### Properties of crystals with the Heusler structure: volume per atom, density and formation energy

The following entries cover 10 crystals with the Heusler structure. Their volume per atom, density and formation energy are calculated values, obtained with r2SCAN+SOC in the unnamed plane-wave code. Unlike the other columns, the mean atomic mass comes from the formula rather than from the calculations.

| crystal | volume per atom (Å³) | density (g/cm³) | mean atomic mass (u) | formation energy (eV/atom) |
|---|---|---|---|---|
| Ta2HgMo | 17.7 | 15.4 | 164.6 | 0.243 |
| TiZnIr2 | 14.1 | 14.7 | 124.4 | -0.779 |
| TiZnPt2 | 14.9 | 14.0 | 125.9 | -0.794 |
| Ta2CdMo | 17.7 | 13.4 | 142.6 | 0.240 |
| TiTaMo2 | 16.2 | 10.8 | 105.2 | -0.111 |
| TiZnRh2 | 13.8 | 9.6 | 79.8 | -0.856 |
| TiRu2Si | 13.2 | 8.7 | 69.5 | -0.971 |
| ScGa2Ru | 15.3 | 7.8 | 71.4 | -0.568 |
| ScRuGe2 | 15.8 | 7.7 | 72.8 | -0.387 |
| ScZn2Ru | 15.1 | 7.6 | 69.2 | -0.279 |

A higher formation energy generally goes with a larger volume per atom in this table, with some exceptions. The tendency does not hold for TiZnIr2 and TiZnPt2. With a formation energy of -0.779 eV/atom, TiZnIr2 exceeds TiZnPt2 (-0.794 eV/atom), while its volume per atom of 14.1 Å³ is smaller than the 14.9 Å³ of TiZnPt2. The 3 crystals that contain molybdenum have a mean volume per atom of 17.2 Å³, against 14.6 Å³ for the others.